## Elastic constant C13 and Poisson's ratio of crystals with the hcp structure

This table covers 6 crystals with the hcp structure. Its columns give the elastic constant C13 and Poisson's ratio, computed with PBEsol using SIESTA 5.4.2.

| crystal | C13 (GPa) | Poisson's ratio |
|---|---|---|
| Ru | 192 | 0.2458 |
| Li | 3 | 0.2808 |
| Na | 5 | 0.2955 |
| Hf | 79 | 0.3005 |
| Pb | 33 | 0.3905 |
| Pd | 152 | 0.4018 |

In the table, Ru has the highest elastic constant C13. That value is 192 GPa. At the other end sits Li, with 3 GPa. Now compare the Poisson's ratio with the elastic constant C13. In this table there is no clear relation between them.